## Results for crystals of space group P4/mmm: Fermi velocity and density of states near the Fermi level

For 20 crystals of space group P4/mmm, the Fermi velocity and density of states near the Fermi level were calculated with PBE, using PySCF. The results are given in the table below. All calculations used structures that had been relaxed beforehand with PBEsol. The mean atomic mass is taken from the formula of each crystal and was not calculated.

```
crystal	mean atomic mass (u)	mean Fermi velocity (×10⁵ m/s)	DOS within 0.2 eV of the Fermi level (states/eV per atom)
Al3Cu	36.12	11.29	0.3
Al3Ag	47.20	11.22	0.3
NbW3	161.11	8.05	0.4
AlBiN2	65.99	7.58	0.2
ZnNi	62.04	7.20	0.3
IrRu	146.64	7.01	0.9
Hg2TeSe	151.94	6.89	0.5
TaAl3	65.47	6.16	0.4
NbAg	100.39	5.49	0.9
CsK	86.00	5.23	0.9
FeNi	57.27	4.82	0.6
Cd2TeSe	107.85	4.79	0.3
TiNiSi2	40.68	4.20	0.5
CuRu3	91.69	4.02	1.2
AgRu3	102.77	3.74	1.3
TiCdPd2	93.28	3.19	0.8
HgRu2Si	107.70	3.18	1.1
Ti2AlIr	78.73	3.15	1.0
Sc2ZnSi	45.84	2.89	0.7
Ti2AlRu	55.95	2.27	1.0
```

- In most cases, a higher density of states near the Fermi level goes together with a lower Fermi velocity.
- Compare IrRu and Cd2TeSe: the density of states near the Fermi level is higher for IrRu (0.9 states/eV per atom as opposed to 0.3 states/eV per atom), yet the Fermi velocity of IrRu is higher, at 7.01 ×10⁵ m/s against 4.79 ×10⁵ m/s.
- The Fermi velocity ranges from 2.27 ×10⁵ m/s for Ti2AlRu to 11.29 ×10⁵ m/s for Al3Cu.
- The 4 crystals that contain titanium have a mean Fermi velocity of 3.20 ×10⁵ m/s. For the others, the mean is 6.22 ×10⁵ m/s.